## Point defects in crystals that contain copper: maximum atomic spin moment and density of states near the Fermi level

The data set contains 6 point defects in crystals that contain copper. For each, the maximum atomic spin moment and density of states near the Fermi level were calculated with r2SCAN+rVV10, using the unnamed plane-wave code. Prior to these calculations, all structures had been relaxed using r2SCAN.

| crystal | crystal structure | defect | max. spin moment of an atom (μB) | DOS within 0.4 eV of the Fermi level (states/eV per atom) |
|---|---|---|---|---|
| TiAlCu2 | Heusler | Mn-doped, cell of 32 atoms | 4.0 | 0.371 |
| Cu3Sn | P6_3/mmc | 16.7% Mn | 4.0 | 0.309 |
| Sr2FeCuSO3 | P4/nmm | 25% Y | 3.6 | 0.177 |
| CoCu2Ag | P3m1 | 11.1% Fe | 3.2 | 0.451 |
| CuAsS | Pnma | Fe-doped, cell of 24 atoms | 2.7 | 0.099 |
| AlCu3Pt4 | I4/mmm | Co-doped, cell of 32 atoms | 2.0 | 0.405 |

No systematic connection between the maximum atomic spin moment and the density of states near the Fermi level is apparent in these data.